This memo covers 6 sheets that contain silicon. For each, band gap, electron affinity and layer spacing were calculated with rev-vdW-DF2, using VASP.

```
crystal,form,band gap (eV),electron affinity (eV),layer spacing (Å)
Si3H,"turned 180°, H over H",0.9,3.9,13.6124
ScSiTe3,2 layers,0.5,5.0,7.0890
SiH,4 layers,2.0,3.3,4.9801
CrSiTe3,2 layers,0.5,4.7,6.8446
GeSiO3,2 layers,3.2,2.5,6.6390
SiP,2 layers,1.5,4.2,6.7811
```

The trend is negative. Crystals whose electron affinity is larger usually show a smaller band gap. SiP and Si3H go against this. SiP has the larger electron affinity (4.2 eV against 3.9 eV), yet its band gap is larger: 1.5 eV against 0.9 eV.